Results: lattice parameter c, Poisson's ratio, elastic constant C13 and heat capacity at 300 K of crystals with the wurtzite structure

Listed below are 9 crystals with the wurtzite structure and their lattice parameter c, Poisson's ratio, elastic constant C13 and heat capacity at 300 K, each computed in UPET with PET-OMAD-S.

| crystal | c (Å) | Poisson's ratio | C13 (GPa) | isobaric heat capacity at 300 K (J/(K·mol of atoms)) |
|---|---|---|---|---|
| ZnO | 5.22 | 0.377 | 107 | 20.28 |
| MgO | 5.04 | 0.339 | 97 | 18.44 |
| AlN | 4.99 | 0.248 | 94 | 15.42 |
| CdS | 6.72 | 0.374 | 44 | 23.21 |
| ZnS | 6.21 | 0.299 | 42 | 22.67 |
| ZnSe | 6.54 | 0.303 | 37 | 23.85 |
| GaP | 6.32 | 0.259 | 35 | 22.07 |
| ZnTe | 7.06 | 0.292 | 26 | 24.26 |
| GaSb | 7.10 | 0.266 | 23 | 23.96 |

In general, the lattice parameter c is larger where the heat capacity at 300 K is higher. This does not hold for ZnS compared with GaP. With a higher heat capacity at 300 K, 22.67 J/(K·mol of atoms) versus 22.07 J/(K·mol of atoms), ZnS nonetheless has a smaller lattice parameter c, 6.21 Å versus 6.32 Å.